Computed densities of states near the Fermi level for crystals of space group Pmma

We consider 6 crystals of space group Pmma. Their densities of states near the Fermi level were calculated at the PBE level with FLEUR MaX-R8.1 and are listed in the table. All structures used here were relaxed beforehand with r2SCAN. Unlike the other columns, the mean atomic mass is fixed by the formula and was not calculated.

```
crystal  DOS within 0.2 eV of the Fermi level (states/eV per atom)  mean atomic mass (u)
NbAg                                                           0.6                100.39
AgW                                                            0.7                145.86
AgMo                                                           0.8                101.91
NbRh                                                           1.0                 97.91
SiC                                                            0.2                 20.05
Te                                                             0.6                127.60
```

Among these crystals, NbRh has the highest density of states near the Fermi level, 1.0 states/eV per atom, and SiC the lowest, 0.2 states/eV per atom. For these crystals, knowing the density of states near the Fermi level says little about the mean atomic mass.